## Outward shift of the neighbours and maximum shift of a host atom of vanadium vacancies in crystals that contain oxygen

We ran MACE-MPA-0 calculations in MACE for 9 vanadium vacancies in crystals that contain oxygen. The table gives the resulting outward shift of the neighbours and maximum shift of a host atom for each of them.

```
crystal	crystal structure	defect	mean outward shift of neighbours (Å)	max. shift of a host atom (Å)
LuVO4	I4_1/a	V vacancy, cell of 23 atoms	0.4	0.784
TiVO4	Cmmm	V vacancy, cell of 23 atoms	0.1	0.220
Cs2SrV4O12	P4/mmm	V vacancy, cell of 37 atoms	-0.2	0.771
MgV2O6	C2/m	V vacancy, cell of 26 atoms	-0.1	1.107
HfTiV2O8	Cm	V vacancy (5-fold site), cell of 35 atoms	0.2	0.291
TaVO5	P4/nmm	V vacancy, cell of 27 atoms	0.0	0.102
VO2	P4_2/mnm	V vacancy, cell of 23 atoms	0.2	0.265
NbVO4	Pmma	V vacancy, cell of 23 atoms	0.2	0.484
Sr2VGaO6	Fm-3m	V vacancy, cell of 39 atoms	0.1	0.151
```

There is no clear connection between the maximum shift of a host atom and the outward shift of the neighbours of these crystals. The largest maximum shift of a host atom in the table belongs to the V vacancy in MgV2O6, with 1.107 Å, and the smallest to the V vacancy in TaVO5, with 0.102 Å. The V vacancy in LuVO4 and the V vacancy in Cs2SrV4O12 have nearly the same maximum shift of a host atom (0.784 Å and 0.771 Å), but clearly different values of the outward shift of the neighbours: 0.4 Å and -0.2 Å.